We calculate the elastic constant C13, lattice parameter c and mean nearest-neighbour distance of 7 crystals of space group P6_222 with PBEsol in VASP, and the following table reports the results.

```
crystal  C13 (GPa)  c (Å)  mean nearest-neighbour distance (Å)
NbSi2           83   6.57                                 2.57
TaSi2           93   6.56                                 2.57
VSi2            79   6.32                                 2.47
TiSi2           43   6.54                                 2.56
MoSi2          131   6.57                                 2.55
WPb2            90   7.55                                 2.96
CrSi2          112   6.32                                 2.45
```

Across the table, the lattice parameter c and the elastic constant C13 vary without a recognizable pattern.